Below are 12 films with (010) faces. For each, the density of states near the Fermi level, surface energy, work function and mean nearest-neighbour distance were calculated with r2SCAN, using the unnamed code.

| crystal | crystal structure | film | DOS within 0.2 eV of the Fermi level (states/eV per atom) | surface energy (J/m²) | work function (eV) | mean nearest-neighbour distance (Å) |
|---|---|---|---|---|---|---|
| YWO4(010) | Cmmm | 13.8 Å | 0.477 | 0.711 | 3.8 | 2.00 |
| LiNb2O5(010) | Pmmn | 18.2 Å | 0.164 | 0.911 | 3.1 | 1.90 |
| Th2SiGe(010) | Pmc2_1 | 17.6 Å | 0.722 | 1.517 | 3.3 | 2.89 |
| ScNbSi2(010) | Pmc2_1 | 5.2 Å | 0.819 | 2.043 | 4.0 | 2.52 |
| Ti5Nb(010) | Cm | 8.5 Å | 1.127 | 2.050 | 3.4 | 2.73 |
| HfTiSi4(010) | Amm2 | 7.2 Å | 0.664 | 2.064 | 4.6 | 2.48 |
| NbMo(010) | Cmmm | 4.6 Å | 1.032 | 2.597 | 4.5 | 2.59 |
| Fe6Co5Ni(010) | Cmmm | 5.9 Å | 0.659 | 2.623 | 4.9 | 2.42 |
| W3MoSi8(010) | Cmmm | 11.8 Å | 0.314 | 2.626 | 4.6 | 2.54 |
| ZrHf2TiN4(010) | C2/m | 7.9 Å | 0.499 | 2.856 | 3.4 | 2.11 |
| TaW(010) | Cmmm | 11.6 Å | 0.755 | 2.918 | 4.9 | 2.74 |
| TiNbCN(010) | C2/m | 4.6 Å | 0.420 | 3.204 | 3.7 | 2.10 |

The mean nearest-neighbour distance and the density of states near the Fermi level tend to rise together. Where the mean nearest-neighbour distance is larger, the density of states near the Fermi level is mostly higher too. Compare Th2SiGe(010) and NbMo(010). The mean nearest-neighbour distance of Th2SiGe(010) is larger, at 2.89 Å against 2.59 Å. Yet its density of states near the Fermi level is lower: 0.722 states/eV per atom against 1.032 states/eV per atom.